The table below covers 17 crystals of two elements. Its columns give the elastic constant C44 and bulk modulus. None of these values was measured. They come from PET-OMat-S calculations in UPET. Mean atomic mass comes straight from the chemical formula, not from the calculations.

| crystal | structure | C44 (GPa) | mean atomic mass (u) | bulk modulus (GPa) |
|---|---|---|---|---|
| AgPt3 | Cu3Au type | 81.62 | 173.28 | 191 |
| TaCo | CsCl type | 69.33 | 119.94 | 195 |
| MnW | P4/mmm | 97.31 | 119.39 | 238 |
| Si3Sb4 | P-43m | 29.69 | 81.61 | 43 |
| SiSn | wurtzite | 29.95 | 73.40 | 53 |
| MoP | WC type | 175.86 | 63.46 | 209 |
| MnCo | CsCl type | 115.53 | 56.94 | 166 |
| TiCu | CsCl type | 65.20 | 55.71 | 123 |
| Li3Au | Fm-3m | 25.95 | 54.45 | 35 |
| RbF | rock salt | 10.80 | 52.23 | 25 |
| GaP | Pa-3 | 60.24 | 50.35 | 71 |
| CuO | rock salt | 17.96 | 39.77 | 169 |
| ScP | rock salt | 45.73 | 37.97 | 91 |
| Al2Co | antifluorite | 44.96 | 37.63 | 117 |
| La2Mg17 | R-3m | 21.51 | 36.37 | 38 |
| Be3Ni | Cu3Au type | 169.33 | 21.43 | 166 |
| CrH2 | fluorite | 21.45 | 18.00 | 158 |

Compare the bulk modulus with the elastic constant C44. On the whole, a higher bulk modulus comes with a higher elastic constant C44. CuO and GaP break the pattern. CuO has the higher bulk modulus, at 169 GPa against 71 GPa. Its elastic constant C44, 17.96 GPa, is lower than the 60.24 GPa of GaP. Compare CuO with Be3Ni. The bulk modulus is almost equal (169 GPa and 166 GPa). The elastic constant C44 is not: 17.96 GPa for CuO, 169.33 GPa for Be3Ni.